Mean nearest-neighbour distance and density across crystals that contain tin

The table below covers 13 crystals that contain tin and gives the mean nearest-neighbour distance and density of each. PBEsol calculations in VASP 6.6.1 supply every value.

| crystal | structure | mean nearest-neighbour distance (Å) | density (g/cm³) |
|---|---|---|---|
| KInSn2O6 | P4/mmm | 2.162 | 6.20 |
| MgSnO2 | P4/mmm | 2.241 | 5.43 |
| Ba3Sn2B6O16 | P-1 | 1.616 | 4.83 |
| In2Sn2IBrO6 | Fmmm | 2.144 | 6.49 |
| Sn4AsP3 | Pm-3m | 2.784 | 6.19 |
| Cs4Sn3PbI12 | Im-3m | 3.337 | 4.59 |
| WSnH2O6 | R-3 | 1.551 | 7.47 |
| LaSn2 | Cmce | 3.145 | 7.33 |
| Hf2CoAuSn2 | R3m | 2.593 | 11.81 |
| HgSnB2C | Pmn2_1 | 2.001 | 7.53 |
| BaGaSnH | P3m1 | 2.202 | 5.87 |
| Mg3Zn2SnO6 | Cm | 1.990 | 4.49 |
| ZrHfTiSnO8 | C222 | 2.009 | 5.86 |

In these data, the density does not follow the mean nearest-neighbour distance in any clear way.

Some of these crystals exist only on paper, and the calculations do not show whether all of them can be made.